### Minimum optical phonon frequency, elastic constant C12, elastic constant C11 and elastic constant C13 for a set of crystals of space group I4/mmm

The table lists the minimum optical phonon frequency, elastic constant C12, elastic constant C11 and elastic constant C13 of 16 crystals of space group I4/mmm, calculated with PET-OMat-S in UPET 0.3.1.

| crystal | min. optical phonon at Γ (cm⁻¹) | C12 (GPa) | C11 (GPa) | C13 (GPa) |
|---|---|---|---|---|
| HfCr2N3 | 59 | 128.6 | 363.03 | 95.9 |
| Ta2VC3 | 129 | 223.0 | 563.21 | 152.4 |
| Ba2La2CuO6 | −46 | 40.3 | 161.89 | 48.6 |
| Nb2VCN2 | 60 | 270.7 | 484.27 | 116.5 |
| Hf2VN3 | 108 | 207.8 | 447.92 | 108.8 |
| Ti2CrN3 | 110 | 170.9 | 456.36 | 125.2 |
| K2CdCl4 | −27 | 7.6 | 37.11 | 13.9 |
| Hf2CrN3 | 107 | 160.7 | 441.10 | 132.3 |
| Sc2InN3 | 131 | 67.0 | 364.54 | 116.8 |
| AlCo3Pb2 | 25 | 89.6 | 129.51 | 64.6 |
| ZrFe2Ge2 | 123 | 101.7 | 222.25 | 138.3 |
| Cs5Sr2Bi3 | 20 | 8.6 | 21.89 | 7.3 |
| Ta2NbMo2C5 | 76 | 240.8 | 537.36 | 151.4 |
| ZrV2Co2 | 118 | 141.9 | 177.46 | 138.2 |
| Mn4Pt5 | 50 | 111.7 | 202.75 | 116.0 |
| ZrHf4N5 | 82 | 213.3 | 420.62 | 121.6 |

- Sc2InN3 has the highest minimum optical phonon frequency, 131 cm⁻¹, and Ba2La2CuO6 the lowest, −46 cm⁻¹.
- As a rule, where the elastic constant C13 is higher, the minimum optical phonon frequency is higher too.
- Against this tendency, Ta2NbMo2C5 has a higher elastic constant C13 than Sc2InN3 (151.4 GPa against 116.8 GPa) and yet a lower minimum optical phonon frequency (76 cm⁻¹ against 131 cm⁻¹).
- For Sc2InN3, elastic constant C13 116.8 GPa and minimum optical phonon frequency 131 cm⁻¹, for Mn4Pt5, 116.0 GPa and 50 cm⁻¹: close in elastic constant C13, clearly apart in minimum optical phonon frequency.

Where the table shows a negative frequency, read it as an imaginary frequency: the structure is not stable in this form. Not all of these crystals need be makeable, and calculations of this kind cannot tell. Some exist only on paper.